**Lattice parameter a and transverse speed of sound of crystals of space group P3m1 that contain nitrogen**

LDA calculations in CP2K supply the lattice parameter a and transverse speed of sound for the 13 crystals of space group P3m1 that contain nitrogen of this table.

| crystal | a (Å) | transverse speed of sound (km/s) |
|---|---|---|
| MgSiN2 | 3.071 | 5.335 |
| GaAlN2 | 3.123 | 4.944 |
| ZnSiN2 | 3.019 | 4.521 |
| Al3P2N | 3.579 | 4.480 |
| MgGeN2 | 3.182 | 4.204 |
| AlGaInN3 | 3.239 | 3.870 |
| InAlN2 | 3.284 | 3.778 |
| Al3AsPN | 3.629 | 3.653 |
| GaInN2 | 3.336 | 3.340 |
| AlGa2As2N | 3.682 | 2.870 |
| YGaN2 | 3.494 | 2.687 |
| In3AsPN | 3.952 | 2.229 |
| InSbAsN | 4.098 | 1.914 |

Where the transverse speed of sound is higher, the lattice parameter a is usually smaller. One exception is Al3P2N. It has a higher transverse speed of sound than InAlN2, 4.480 km/s against 3.778 km/s, but a larger lattice parameter a, 3.579 Å against 3.284 Å.

Al3AsPN and YGaN2 form a further exception: Al3AsPN has the higher transverse speed of sound (3.653 km/s against 2.687 km/s), yet its lattice parameter a is larger than that of YGaN2 (3.629 Å against 3.494 Å). For the 4 crystals that contain arsenic, the mean transverse speed of sound comes to 2.667 km/s. For the others it comes to 4.129 km/s. Some of these crystals exist only on paper, and calculations of this kind do not show which of them can be made.